Shear modulus and mean nearest-neighbour distance across crystals of space group I-42d

Each row is one of 15 crystals of space group I-42d, with its shear modulus and mean nearest-neighbour distance as calculated with PET-MAD-S 1.6 in UPET 0.3.1.

| crystal | shear modulus (GPa) | mean nearest-neighbour distance (Å) |
|---|---|---|
| AgBO2 | 86 | 1.72 |
| AgPN2 | 78 | 1.83 |
| TiSn2N4 | 49 | 1.96 |
| GaCuS2 | 33 | 2.30 |
| BeGeAs2 | 51 | 2.31 |
| Cu2TeS | 9 | 2.31 |
| LiGaS2 | 24 | 2.32 |
| GaCuSe2 | 28 | 2.42 |
| Ga2GeTe | 29 | 2.51 |
| CdSnP2 | 26 | 2.54 |
| CdPbP2 | 23 | 2.58 |
| GaCuTe2 | 24 | 2.59 |
| TlAgSe2 | 11 | 2.65 |
| NaAlTe2 | 8 | 2.75 |
| CaLa2Se4 | 29 | 2.99 |

If we look down the shear modulus column, AgBO2 has the highest shear modulus, 86 GPa, while NaAlTe2 has the lowest shear modulus, 8 GPa. On the whole, shear modulus and mean nearest-neighbour distance pull in opposite directions, in the sense that crystals whose shear modulus is higher mostly have a smaller mean nearest-neighbour distance. Take CaLa2Se4 and Cu2TeS, though. The shear modulus of CaLa2Se4 is higher, 29 GPa to 9 GPa, but its mean nearest-neighbour distance, at 2.99 Å, is larger than the 2.31 Å of Cu2TeS. On average, the 3 crystals that contain silver come to a shear modulus of 58 GPa, while the remaining crystals average 28 GPa.